### A table of maximum atomic spin moment and density of states near the Fermi level for point defects in crystals that contain zinc

The table below collects the maximum atomic spin moment and density of states near the Fermi level for 7 point defects in crystals that contain zinc, computed with r2SCAN in the unnamed plane-wave code. For the structures, we used ones already relaxed with PBEsol, a separate method from the one used here.

```
crystal     crystal structure                                               defect  max. spin moment of an atom (μB)  DOS within 0.4 eV of the Fermi level (states/eV per atom)
ZnFe2Ni3               P4/mmm                                             8.33% Pt                               3.0                                                        0.5
CaZnNiP2                I-4m2                           Fe-doped, cell of 25 atoms                               2.2                                                        0.4
Mg6ZnCrO8              P4/mmm  O vacancy (next to 2 Cr and 4 Mg), cell of 31 atoms                               3.1                                                        0.0
HfZn2             cubic Laves                           Ti-doped, cell of 24 atoms                               1.5                                                        0.7
ZnCu7                    P2/m                           Fe-doped, cell of 32 atoms                               2.8                                                        0.3
ZnCoO2                  P-4m2                     O interstitial, cell of 33 atoms                               2.3                                                        0.2
Mg3MnZn2O6               P3m1    Mg-on-Zn antisite (site 2 of 2), cell of 36 atoms                               4.0                                                        0.0
```

Here's one grouping: 3 crystals that contain oxygen, with a mean density of states near the Fermi level of 0.1 states/eV per atom, and the others, with a mean of 0.5 states/eV per atom. On the whole, maximum atomic spin moment and density of states near the Fermi level pull in opposite directions, in the sense that crystals whose maximum atomic spin moment is larger mostly have a lower density of states near the Fermi level. Take ZnFe2Ni3 with 8.33% Pt and the O interstitial in ZnCoO2, though. The maximum atomic spin moment of ZnFe2Ni3 with 8.33% Pt is larger, 3.0 μB to 2.3 μB, but its density of states near the Fermi level, at 0.5 states/eV per atom, is higher than the 0.2 states/eV per atom of the O interstitial in ZnCoO2.